The table below lists the shear modulus, minimum optical phonon frequency, Poisson's ratio and maximum atomic spin moment of 6 crystals of three elements, as calculated with rVV10 in the unnamed plane-wave code.

| crystal | structure | shear modulus (GPa) | min. optical phonon at Γ (cm⁻¹) | Poisson's ratio | max. spin moment of an atom (μB) |
|---|---|---|---|---|---|
| CdNiCl4 | C2/m | 14 | 73.6 | 0.29 | 1.495 |
| CoCuSe2 | P-4m2 | 15 | 96.2 | 0.29 | 1.555 |
| TiCoCl6 | R3 | 11 | 66.8 | 0.27 | 2.466 |
| Li2ReCl6 | R-3 | 12 | 82.5 | 0.30 | 1.772 |
| Co2CCl2 | P-3m1 | 19 | -109.9 | 0.36 | 0.791 |
| CdCoSe2 | P-4m2 | 11 | 44.3 | 0.32 | 2.310 |

As the maximum atomic spin moment increases, the shear modulus mostly decreases. An exception is CoCuSe2. Its maximum atomic spin moment of 1.555 μB exceeds the 1.495 μB of CdNiCl4, but its shear modulus, 15 GPa, is higher than that of CdNiCl4, 14 GPa. The maximum atomic spin moment ranges from 0.791 μB for Co2CCl2 to 2.466 μB for TiCoCl6.

Imaginary phonon frequencies are reported in the table as negative values. Any such value shows that the structure is not stable in this form.